Here are the band gap and volume per atom I calculated for 11 crystals of space group P2_1/c, using PBEsol as implemented in the unnamed plane-wave code.

| crystal | band gap (eV) | volume per atom (Å³) |
|---|---|---|
| Na2Be2O3 | 4.33 | 9.0 |
| LiNbO3 | 3.39 | 12.0 |
| MoO3 | 1.34 | 13.6 |
| GeO2 | 3.08 | 14.2 |
| Rh2SiGe | 0.00 | 14.2 |
| AuO | 0.18 | 14.5 |
| RhP2 | 0.47 | 14.8 |
| FeSbTe | 0.39 | 19.8 |
| TiSe2 | 0.00 | 20.1 |
| HfSe2 | 0.38 | 22.3 |
| ZrSe2 | 0.16 | 22.7 |

The volume per atom and the band gap broadly run against each other here, so that a larger volume per atom usually comes with a smaller band gap. Not every pair fits, though. FeSbTe has a volume per atom of 19.8 Å³ and Rh2SiGe one of 14.2 Å³, so FeSbTe is the one with the larger volume per atom, and still its band gap of 0.39 eV is larger than the 0.00 eV of Rh2SiGe. The mean band gap is 2.46 eV for the 5 crystals that contain oxygen and 0.23 eV for all the others. Take TiSe2 0.00 eV, ZrSe2 0.16 eV, HfSe2 0.38 eV, where one element moves down its group and the rest stay the same. The band gap goes up at every step.

As usual for PBEsol, the calculated band gaps are likely smaller than the measured ones.